## A table of crystals that contain oxygen and their band gaps

We calculated the band gaps of 9 crystals that contain oxygen. The method was PBE+D3(BJ), and the program was VASP. The results fill the table below. The crystal structures were relaxed beforehand with a different method, PBE. The mean atomic mass is bookkeeping. It follows from the formula of each crystal.

```
crystal	mean atomic mass (u)	band gap (eV)
SnO2 (rutile)	50	0.73
ZnSnO3 (C2/m)	46	0.64
InGaZnO4 (R3m)	45	1.10
GeSnO4 (P2_1/c)	43	0.76
AlGa2InO6 (R3)	38	2.39
Na2GeSnO4 (P-6m2)	38	0.00
SnSiO4 (Pmn2_1)	35	1.73
MgZnO2 (R-3m)	30	2.41
MgAl2O4 (Imma)	20	4.54
```

Crystals with a higher mean atomic mass mostly have a smaller band gap. The rule is not strict, though. The tendency does not hold for InGaZnO4 and Na2GeSnO4. With 45 u against 38 u, InGaZnO4 has the higher mean atomic mass, but with 1.10 eV against 0.00 eV, its band gap is larger. MgAl2O4 has the largest band gap in the table, at 4.54 eV. Na2GeSnO4 has the smallest, at 0.00 eV.

The band gaps here come from PBE+D3(BJ). Such values are usually smaller than measured ones.